Formation energy, net spin moment per atom and lattice parameter a of crystals of space group P3m1

The table below lists the formation energy, net spin moment per atom and lattice parameter a of 10 crystals of space group P3m1, calculated with PBE+D3(BJ) in GPAW 26.7.0.

| crystal | formation energy (eV/atom) | net moment per atom (μB) | a (Å) |
|---|---|---|---|
| ReWMo2S8 | -0.847 | 0.02 | 3.15 |
| Ti2ReMoS8 | -0.993 | 0.04 | 3.24 |
| NbReMo2S8 | -0.904 | 0.03 | 3.20 |
| VSnS4 | -0.667 | 0.17 | 3.47 |
| VSnSe4 | -0.439 | 0.18 | 3.64 |
| VW3Se6S2 | -0.689 | 0.07 | 3.25 |
| Zr2VTe3Se3 | -0.880 | 0.13 | 3.69 |
| NbMnW2S8 | -0.913 | 0.08 | 3.18 |
| VSnTe4 | -0.140 | 0.25 | 3.94 |
| Nb3VTe4Se4 | -0.612 | 0.07 | 3.50 |

- A larger net spin moment per atom mostly went together with a larger lattice parameter a.
- The trend did not hold for NbMnW2S8 compared with Ti2ReMoS8. Although NbMnW2S8 had the larger net spin moment per atom (0.08 μB versus 0.04 μB), its lattice parameter a (3.18 Å) was smaller than that of Ti2ReMoS8 (3.24 Å).
- The upper end of the net spin moment per atom range was 0.25 μB, for VSnTe4. The lower end was 0.02 μB, for ReWMo2S8.

Calculations of this kind did not show whether all of these crystals could be synthesised, and some were known only as hypothetical structures.